Crystals that contain aluminium and their transverse speed of sound and elastic constant C13

The table we put together listed the transverse speed of sound and elastic constant C13 of 11 crystals that contain aluminium, all calculated with PBEsol+D3 in SIESTA.

```
crystal    structure  transverse speed of sound (km/s)  C13 (GPa)
AlGaIn2O6      P-6m2                              3.58      130.8
GaAlN2          P3m1                              4.87      100.5
AlCuO2          R-3m                              3.72       88.4
AlAgS2         I-42d                              2.13       72.0
Al3SbAsP        P3m1                              3.20       37.3
AlTlAsP          R3m                              2.33       36.1
Al2SbAs         P3m1                              2.86       32.6
AlInSbP         P3m1                              2.52       31.6
AlInBiP         P3m1                              2.06       28.1
GaAlSb2         P3m1                              2.48       26.4
AlTlSe2       I4/mcm                              1.74       20.9
```

The highest transverse speed of sound in the table belonged to GaAlN2 (4.87 km/s), and the lowest transverse speed of sound belonged to AlTlSe2 (1.74 km/s). On the whole, elastic constant C13 and transverse speed of sound moved together here. Where the elastic constant C13 was higher, the transverse speed of sound was mostly higher. An exception we marked was AlAgS2. Its elastic constant C13 of 72.0 GPa was higher than the 32.6 GPa of Al2SbAs, but its transverse speed of sound of 2.13 km/s came out lower than the 2.86 km/s of Al2SbAs. Another case like that was AlTlAsP versus AlInSbP. The elastic constant C13 of AlTlAsP came out at 36.1 GPa and that of AlInSbP at 31.6 GPa, so AlTlAsP was ahead there, but the transverse speed of sound of AlTlAsP was lower at 2.33 km/s, compared with 2.52 km/s for AlInSbP. When we split the table, the 3 crystals that contain gallium averaged a transverse speed of sound of 3.64 km/s and the rest one of 2.57 km/s.